### Table of crystals of space group I4mm that contain nitrogen with density, minimum optical phonon frequency, lattice parameter a and elastic constant C13

The following table holds density, minimum optical phonon frequency, lattice parameter a and elastic constant C13 of 14 crystals of space group I4mm that contain nitrogen, as computed with SevenNet-l3i5 in SevenNet 0.13.0.

\begin{tabular}{lrrrr}
\hline
crystal & density (g/cm³) & min. optical phonon at Γ (cm⁻¹) & a (Å) & C13 (GPa) \\
\hline
Nb2WCN2 & 10.38 & 31 & 3.1263 & 170.43 \\
HfNb2V2N5 & 8.46 & 62 & 3.0690 & 170.08 \\
Nb2AlCN2 & 6.67 & 72 & 3.1340 & 199.50 \\
Zr2HfNb2N5 & 8.78 & 72 & 3.1999 & 159.24 \\
TiTaNbN3 & 9.59 & 81 & 3.0820 & 215.09 \\
TaNb2CN2 & 10.09 & 82 & 3.1374 & 165.99 \\
AlGaInN3 & 6.19 & 89 & 2.9607 & 102.51 \\
Nb2VCN2 & 7.27 & 102 & 3.1081 & 129.24 \\
ZrHfNbN3 & 9.57 & 102 & 3.1872 & 171.99 \\
YScInN3 & 6.08 & 115 & 3.3499 & 105.30 \\
Zr2HfCN2 & 8.96 & 117 & 3.2723 & 144.51 \\
Zr2NbCN2 & 7.19 & 119 & 3.2556 & 142.61 \\
HfTi2CN2 & 8.15 & 139 & 3.1009 & 144.48 \\
Ti2NbCN2 & 6.16 & 152 & 3.0698 & 137.58 \\
\hline
\end{tabular}

For the elastic constant C13, TiTaNbN3 leads the table with 215.09 GPa, and AlGaInN3 comes last with 102.51 GPa. The density and the elastic constant C13 tend to rise together here: a higher density usually comes with a higher elastic constant C13. Compare Zr2HfCN2 with Nb2AlCN2: the density of Zr2HfCN2 is higher (8.96 g/cm³ against 6.67 g/cm³), and still its elastic constant C13 is lower, at 144.51 GPa against 199.50 GPa. The 10 crystals that contain niobium have a mean elastic constant C13 of 166.18 GPa. The others average 124.20 GPa.

These results do not settle whether all the crystals can be made. A few of them exist only on paper.